Table of band gap, surface energy, ionisation energy and electron affinity for films that contain indium

For 9 films that contain indium, the table gives the band gap, surface energy, ionisation energy and electron affinity. The values come from calculations with PBE, carried out in VASP.

```
crystal           crystal structure    film  band gap (eV)  surface energy (J/m²)  ionisation energy (eV)  electron affinity (eV)
GaInN2(11-20)                  P3m1  10.2 Å            0.7                  1.166                    5.39                   4.705
In2S3(0001)                    R-3c   6.0 Å            1.3                  0.230                    5.94                   4.656
AlGaInAs3(11-20)               P3m1   6.3 Å            0.5                  0.563                    5.11                   4.648
InP(10-10)                 wurtzite  14.6 Å            0.9                  0.508                    5.15                   4.293
AlGaInP3(11-20)                P3m1   8.0 Å            1.4                  0.661                    5.47                   4.045
InCuSeS(010)                     Cc   4.1 Å            1.3                  0.275                    5.38                   4.042
Ga2InAs3(11-20)                P3m1   8.3 Å            1.0                  0.465                    4.95                   3.975
Al2Ga2InSb5(100)               Imm2   8.9 Å            0.8                  0.456                    4.67                   3.902
ScAlIn2N4(010)                   Cm   8.6 Å            1.0                  1.306                    4.83                   3.777
```

The ionisation energy is highest for In2S3(0001) (5.94 eV). It is lowest for Al2Ga2InSb5(100) (4.67 eV). The electron affinity and the ionisation energy mostly rise together in this table. One exception is AlGaInAs3(11-20). Its electron affinity of 4.648 eV exceeds the 4.045 eV of AlGaInP3(11-20), but its ionisation energy (5.11 eV) is lower than that of AlGaInP3(11-20) (5.47 eV). A mean ionisation energy of 5.02 eV holds for the 4 crystals that contain aluminium. The rest have a mean of 5.36 eV.